## Crystals of space group C2/m, calculated formation energy and shear modulus

For 10 crystals of space group C2/m, we calculated the formation energy and shear modulus with PET-OMat-S, using UPET 0.3.1. The results are collected in the table below.

| crystal | formation energy (eV/atom) | shear modulus (GPa) |
|---|---|---|
| WMo3N4 | -0.434 | 216.4 |
| Y2Sc3AlN6 | -1.662 | 118.8 |
| Co2Ni4Pt3 | -0.084 | 88.8 |
| MnCoNi2 | 0.013 | 73.6 |
| Ti3TaMn4 | -0.296 | 65.2 |
| Ge3C | 0.421 | 62.1 |
| Al3Co2Cu | -0.220 | 61.5 |
| Zn2CdC3N6 | -0.048 | 28.6 |
| Na2TaNbP4 | -0.502 | 23.3 |
| LiTl2Bi3Se6 | -0.518 | 15.8 |

The highest formation energy belongs to Ge3C, at 0.421 eV/atom. The lowest belongs to Y2Sc3AlN6, at -1.662 eV/atom. Sorting by the formation energy does not put the shear modulus in any recognisable order here. For the 3 entries that contain nitrogen, the formation energy averages -0.715 eV/atom. The remaining entries average -0.169 eV/atom.